# Computed surface energy and mean nearest-neighbour distance for films with (11-20) faces that contain nitrogen

Using UPET 0.3.1 with PET-MAD-S 1.6, I obtained the surface energy and mean nearest-neighbour distance of 11 films with (11-20) faces that contain nitrogen, listed in the table below.

```
crystal           crystal structure   film  surface energy (J/m²)  mean nearest-neighbour distance (Å)
B2PN(11-20)                    P3m1  8.6 Å                  0.014                                 1.63
Ga2AsN(11-20)                  P3m1  5.4 Å                  0.396                                 2.03
ScCu2N2Cl(11-20)              P-6m2  4.8 Å                  0.821                                 1.99
ZnGeN2(11-20)                   R3m  4.8 Å                  1.510                                 1.82
GaInN2(11-20)                  R-3m  7.8 Å                  1.771                                 2.09
ZrMoN2(11-20)                 P-6m2  4.4 Å                  2.345                                 2.11
MoN(11-20)                 P6_3/mmc  7.1 Å                  2.477                                 2.08
TaW2MoN4(11-20)                P3m1  4.3 Å                  2.615                                 2.02
Nb2N(11-20)                   P-31m  7.8 Å                  2.994                                 2.11
ZrHfTi2N4(11-20)               R-3m  4.7 Å                  3.091                                 2.12
Ta6C2N(11-20)                  P312  8.1 Å                  3.711                                 2.11
```

- I obtain the largest mean nearest-neighbour distance for ZrHfTi2N4(11-20), with 2.12 Å, and the smallest for B2PN(11-20), with 1.63 Å.
- Looking at the mean nearest-neighbour distances and surface energies together, a larger mean nearest-neighbour distance is mostly accompanied by a higher surface energy.
- This does not hold for GaInN2(11-20) and TaW2MoN4(11-20). Although the mean nearest-neighbour distance of GaInN2(11-20) is larger (2.09 Å compared with 2.02 Å), its surface energy of 1.771 J/m² is lower than the 2.615 J/m² of TaW2MoN4(11-20).
- I also find the tendency broken for Ga2AsN(11-20) and ZnGeN2(11-20). Here Ga2AsN(11-20) has a mean nearest-neighbour distance of 2.03 Å and ZnGeN2(11-20) one of 1.82 Å, so the mean nearest-neighbour distance of Ga2AsN(11-20) is larger, but the surface energy of Ga2AsN(11-20) is lower, at 0.396 J/m² against 1.510 J/m².